# Table of density of states near the Fermi level and formation energy for crystals that contain hafnium

For 15 crystals that contain hafnium, the density of states near the Fermi level and formation energy were calculated with PBEsol using VASP, and the results are collected below. The mean atomic mass was obtained from the formula of each crystal, not calculated.

```json
[
  {"crystal": "SrCaHfTaO6", "structure": "I-4", "DOS within 0.2 eV of the Fermi level (states/eV per atom)": 0.2, "formation energy (eV/atom)": -3.19, "mean atomic mass (u)": 58.3},
  {"crystal": "ScHf3N4", "structure": "Pm-3m", "DOS within 0.2 eV of the Fermi level (states/eV per atom)": 0.3, "formation energy (eV/atom)": -2.06, "mean atomic mass (u)": 79.6},
  {"crystal": "Zr2HfCN2", "structure": "Imm2", "DOS within 0.2 eV of the Fermi level (states/eV per atom)": 0.3, "formation energy (eV/atom)": -1.68, "mean atomic mass (u)": 66.8},
  {"crystal": "Hf4TiC5", "structure": "R-3m", "DOS within 0.2 eV of the Fermi level (states/eV per atom)": 0.1, "formation energy (eV/atom)": -0.98, "mean atomic mass (u)": 82.2},
  {"crystal": "Hf4VC5", "structure": "I4/mmm", "DOS within 0.2 eV of the Fermi level (states/eV per atom)": 0.3, "formation energy (eV/atom)": -0.84, "mean atomic mass (u)": 82.5},
  {"crystal": "HfAlPd2", "structure": "Heusler", "DOS within 0.2 eV of the Fermi level (states/eV per atom)": 0.6, "formation energy (eV/atom)": -0.84, "mean atomic mass (u)": 104.6},
  {"crystal": "HfPt4Ge", "structure": "P-6m2", "DOS within 0.2 eV of the Fermi level (states/eV per atom)": 0.5, "formation energy (eV/atom)": -0.59, "mean atomic mass (u)": 171.9},
  {"crystal": "HfTiSiGe", "structure": "Pmmm", "DOS within 0.2 eV of the Fermi level (states/eV per atom)": 0.5, "formation energy (eV/atom)": -0.53, "mean atomic mass (u)": 81.8},
  {"crystal": "Hf2TaMoSi4", "structure": "Pmm2", "DOS within 0.2 eV of the Fermi level (states/eV per atom)": 0.4, "formation energy (eV/atom)": -0.39, "mean atomic mass (u)": 93.3},
  {"crystal": "Ca3Hf3Sn2C2", "structure": "P-4m2", "DOS within 0.2 eV of the Fermi level (states/eV per atom)": 0.5, "formation energy (eV/atom)": -0.38, "mean atomic mass (u)": 91.7},
  {"crystal": "HfMo2C3", "structure": "P-3m1", "DOS within 0.2 eV of the Fermi level (states/eV per atom)": 0.5, "formation energy (eV/atom)": -0.32, "mean atomic mass (u)": 67.7},
  {"crystal": "Hf2VCo", "structure": "P4/mmm", "DOS within 0.2 eV of the Fermi level (states/eV per atom)": 1.1, "formation energy (eV/atom)": -0.15, "mean atomic mass (u)": 116.7},
  {"crystal": "HfW", "structure": "CsCl type", "DOS within 0.2 eV of the Fermi level (states/eV per atom)": 1.5, "formation energy (eV/atom)": 0.18, "mean atomic mass (u)": 181.2},
  {"crystal": "CeHf", "structure": "R-3m", "DOS within 0.2 eV of the Fermi level (states/eV per atom)": 2.4, "formation energy (eV/atom)": 0.20, "mean atomic mass (u)": 159.3},
  {"crystal": "Hf2Si3Ge5", "structure": "I-4m2", "DOS within 0.2 eV of the Fermi level (states/eV per atom)": 0.4, "formation energy (eV/atom)": 0.33, "mean atomic mass (u)": 80.4}
]
```

A higher formation energy mostly goes with a higher density of states near the Fermi level, though not in every case. Hf2Si3Ge5 runs against this trend: its formation energy is higher than that of HfAlPd2 (0.33 eV/atom against -0.84 eV/atom), yet its density of states near the Fermi level is lower (0.4 states/eV per atom against 0.6 states/eV per atom). Of all entries, Hf2Si3Ge5 has the highest formation energy, at 0.33 eV/atom, and SrCaHfTaO6 the lowest formation energy, at -3.19 eV/atom.